Crystals of space group C2/m: band gap and heat capacity at 300 K

Listed are 8 crystals of space group C2/m with their band gap and heat capacity at 300 K, as calculated with PBEsol in VASP 6.6.1.

```
crystal	band gap (eV)	isobaric heat capacity at 300 K (J/(K·mol of atoms))
Ga2InCu3O6	0.7	19.8
NbSb2	0.0	24.1
NaLi2Y3S6	1.9	23.8
SrCaMg4Sb4	0.8	24.1
TaP2	0.0	21.6
Mg3As2	0.8	23.7
In2Cu3RhO6	0.7	19.7
Na3ScIn2S6	1.8	23.8
```

Of the crystals listed, 3 contain indium. Their mean heat capacity at 300 K is 21.1 J/(K·mol of atoms), compared with 23.5 J/(K·mol of atoms) for the others. No clear link between the band gap and the heat capacity at 300 K appears here.